Calculated band gap, mean nearest-neighbour distance and formation energy for crystals that contain phosphorus

Listed below are 10 crystals that contain phosphorus together with their band gap, mean nearest-neighbour distance and formation energy, each obtained from an r2SCAN calculation in GPAW. Some of the crystals considered exist only on paper, and calculations of this type give no indication of whether all of them can be made.

\begin{tabular}{lrrrr}
\hline
crystal & structure & band gap (eV) & mean nearest-neighbour distance (Å) & formation energy (eV/atom) \\
\hline
NaPF4 & R-3m & 3.42 & 2.0746 & -2.076 \\
Cs2SnPCl & P-6m2 & 0.00 & 3.1370 & -0.876 \\
Al3AsP2 & Pmm2 & 1.63 & 2.3888 & -0.710 \\
Al6As5P & P3m1 & 1.76 & 2.4367 & -0.651 \\
CaPb2P2 & P-3m1 & 0.28 & 2.7990 & -0.634 \\
Rb4HgP2 & R-3m & 1.05 & 3.0030 & -0.473 \\
MgCoPI & Pmm2 & 0.00 & 2.4374 & -0.365 \\
Zn2GeSnP4 & I-4 & 1.38 & 2.3722 & -0.286 \\
ZnBeGeSnP4 & I-4 & 1.23 & 2.2866 & -0.283 \\
K2PbP3 & R-3m & 0.00 & 3.0770 & -0.023 \\
\hline
\end{tabular}

The mean nearest-neighbour distance ranges from 2.0746 Å for NaPF4 up to 3.1370 Å for Cs2SnPCl. Crystals with a larger mean nearest-neighbour distance tend, on the whole, to have a smaller band gap. One departure from the trend involves Al6As5P and ZnBeGeSnP4. The mean nearest-neighbour distance is 2.4367 Å for Al6As5P and 2.2866 Å for ZnBeGeSnP4, whereas the band gap is 1.76 eV and 1.23 eV respectively, so the band gap of Al6As5P is larger despite its larger mean nearest-neighbour distance. Al6As5P and MgCoPI have almost the same mean nearest-neighbour distance (2.4367 Å and 2.4374 Å) but a clearly different band gap (1.76 eV and 0.00 eV).